### Calculated density and lattice parameter a of crystals of space group P312

I calculated the density and lattice parameter a of 9 crystals of space group P312 with MACE-MPA-0, using MACE, and collected the results in the table below.

| crystal | density (g/cm³) | a (Å) |
|---|---|---|
| Hf6CO | 12.878 | 5.605 |
| CaTiMoO6 | 3.930 | 5.185 |
| NbGeAsO6 | 4.760 | 5.185 |
| NbAl10W | 4.904 | 4.919 |
| Ta6C2N | 15.003 | 5.393 |
| InAg5PO6 | 7.544 | 5.531 |
| Hf3O | 13.267 | 5.583 |
| TiAl10W | 4.502 | 4.905 |
| SrBiAsO6 | 5.837 | 5.295 |

In this table Ta6C2N reaches the highest density, 15.003 g/cm³, while CaTiMoO6 has the lowest density, 3.930 g/cm³. As a rule, the lattice parameter a is larger where the density is higher, though not in every case. Compare Ta6C2N with Hf6CO. With 15.003 g/cm³ against 12.878 g/cm³, Ta6C2N has a higher density, yet its lattice parameter a of 5.393 Å is smaller than the 5.605 Å of Hf6CO. These results do not establish that all of the crystals can be produced. Some of them have so far only been described on paper.